For 12 crystals that contain rhodium, the electron mean free path at 300 K, Drude plasma energy and basal-plane phonon-limited resistivity at 300 K given below were computed with the unnamed plane-wave code at the PBEsol level.

```
crystal    structure  electron mean free path at 300 K (nm)  Drude plasma energy (eV)  basal-plane phonon-limited resistivity at 300 K (μΩ cm)
Al3NiRhRu       P4mm                                  24.85                     4.374                                                      8.5
NbCo2Rh       P4/mmm                                  10.08                     4.842                                                     11.1
LaRhGe3         I4mm                                   8.73                     3.919                                                     24.3
NbPtRh2       P4/mmm                                   8.60                     4.857                                                     15.5
RhIr            R-3m                                   7.65                     9.842                                                      5.1
RhRu5            R32                                   7.64                     7.212                                                     10.0
AlCuRh2       P4/mmm                                   6.73                     4.792                                                     15.3
RhRu            P3m1                                   6.30                     7.750                                                      8.1
RhRu          P4/nmm                                   5.99                     9.000                                                      7.4
TiAl2Rh       P4/mmm                                   5.37                     4.803                                                     21.0
Rh3Mo          P-6m2                                   4.98                     6.194                                                     12.4
AgRhRu2         P3m1                                   4.92                     6.721                                                     13.2
```

The Drude plasma energy generally runs counter to the basal-plane phonon-limited resistivity at 300 K, being lower in crystals whose basal-plane phonon-limited resistivity at 300 K is higher. One departure from the trend concerns NbPtRh2 and Al3NiRhRu: the basal-plane phonon-limited resistivity at 300 K of NbPtRh2 is higher (15.5 μΩ cm versus 8.5 μΩ cm), yet its Drude plasma energy (4.857 eV) is higher than that of Al3NiRhRu (4.374 eV). Among the crystals considered, RhIr has the highest Drude plasma energy (9.842 eV), while LaRhGe3 has the lowest (3.919 eV).